## The density and mean nearest-neighbour distance of crystals of space group Pmma

We calculated the density and mean nearest-neighbour distance of 13 crystals of space group Pmma using SevenNet-l3i5 as implemented in SevenNet. The table below collects the values. The average atomic mass came from the formula alone, not from the calculations.

| crystal | mean atomic mass (u) | density (g/cm³) | mean nearest-neighbour distance (Å) |
|---|---|---|---|
| PtMo | 146 | 15.63 | 2.75 |
| CuAuSn2 | 124 | 9.58 | 2.73 |
| Pt2SiGe | 123 | 13.16 | 2.54 |
| TaMo3 | 117 | 11.90 | 2.74 |
| CuAgSn2 | 102 | 7.85 | 2.71 |
| HfPdSi2 | 85 | 8.55 | 2.57 |
| HfNi2Si | 81 | 9.95 | 2.44 |
| Ba2SO | 81 | 4.95 | 2.91 |
| SiGeSn | 73 | 4.71 | 2.48 |
| HfVN2 | 64 | 10.20 | 2.18 |
| Li2BiSbS4 | 59 | 4.48 | 2.58 |
| ZrMoN2 | 54 | 7.94 | 2.22 |
| SiGeO4 | 27 | 2.38 | 1.65 |

The density ranged from 2.38 g/cm³ for SiGeO4 to 15.63 g/cm³ for PtMo. Broadly, the crystals with the higher densities were also those with the higher mean atomic masses. One exception was HfVN2 compared with CuAgSn2. Its density was higher, at 10.20 g/cm³ versus 7.85 g/cm³, but its mean atomic mass, at 64 u, was lower than the 102 u of CuAgSn2. The lower density of CuAgSn2 came entirely from how much room its atoms took up: 21.63 Å³ per atom, while HfVN2 needed only 10.48 Å³. That outweighed the heavier atoms of CuAgSn2, because density is mean atomic mass divided by volume per atom. For the 3 crystals that contain molybdenum, the average density was 11.82 g/cm³. The remaining crystals averaged 7.58 g/cm³. CuAgSn2 and ZrMoN2 had nearly the same density, 7.85 g/cm³ and 7.94 g/cm³, but clearly different mean atomic masses: 102 u and 54 u.